Density and mean nearest-neighbour distance of crystals of space group C2/m that contain indium

The density and mean nearest-neighbour distance given here for 11 crystals of space group C2/m that contain indium were obtained by calculation, using PBEsol as implemented in GPAW 26.7.0. The column with the mean atomic mass is derived from the formula of each crystal rather than calculated.

| crystal | density (g/cm³) | mean atomic mass (u) | mean nearest-neighbour distance (Å) |
|---|---|---|---|
| In2Sn | 7.5 | 116 | 3.2844 |
| In | 7.4 | 115 | 3.0408 |
| GaIn2Te3 | 6.9 | 114 | 2.9861 |
| In3Cu | 7.9 | 102 | 2.7926 |
| Li3In2Bi2 | 6.9 | 95 | 2.8059 |
| InCu2 | 9.1 | 81 | 2.5588 |
| In2O3 | 7.0 | 56 | 2.0856 |
| Y2InCu3O6 | 5.5 | 48 | 1.9263 |
| AlInS3 | 3.8 | 48 | 2.3991 |
| Al6In | 3.7 | 40 | 2.8471 |
| In2Si2O7 | 5.0 | 36 | 1.7297 |

- There is a tendency, with some exceptions, for the mean nearest-neighbour distance to be larger in crystals where the mean atomic mass is higher.
- InCu2 and Al6In go against this tendency. The mean atomic mass of InCu2 (81 u) is higher than that of Al6In (40 u), yet its mean nearest-neighbour distance (2.5588 Å) is smaller than the mean nearest-neighbour distance of Al6In (2.8471 Å).
- In2Sn has the largest mean nearest-neighbour distance in this set, 3.2844 Å, while In2Si2O7 has the smallest, 1.7297 Å.